Formation energy, mean nearest-neighbour distance and effective electron mass computed for a set of crystals of space group Amm2

This table records the formation energy, mean nearest-neighbour distance and effective electron mass obtained for 11 crystals of space group Amm2. All values were calculated with r2SCAN in VASP.

| crystal | formation energy (eV/atom) | mean nearest-neighbour distance (Å) | electron mass (mₑ) |
|---|---|---|---|
| Ga4As3P | -0.47 | 2.41 | 0.1 |
| Cs2Y2Hg2SeS5 | -1.51 | 2.74 | 0.3 |
| PbZrO3 | -2.76 | 2.10 | 0.4 |
| SnPbBiSbCl2O4 | -1.43 | 2.38 | 0.4 |
| Zr3GeO8 | -3.17 | 1.96 | 0.8 |
| NaLiTa2Se6 | -0.85 | 2.47 | 0.8 |
| SrCa3Zn2As4 | -1.00 | 2.56 | 0.8 |
| In12FeOs3 | -0.02 | 2.65 | 0.9 |
| Ti2SnPbO6 | -2.53 | 1.95 | 1.0 |
| TiSnO3 | -2.48 | 1.92 | 1.1 |
| TaNb2VO10 | -2.78 | 1.81 | 1.2 |

Crystals with a higher formation energy mostly had a larger mean nearest-neighbour distance as well. Against this tendency, the mean nearest-neighbour distance of Ga4As3P (2.41 Å) was smaller than that of Cs2Y2Hg2SeS5 (2.74 Å), even though its formation energy was higher (-0.47 eV/atom against -1.51 eV/atom). Calculations of this kind did not show whether all of these crystals can be made, and some exist only on paper.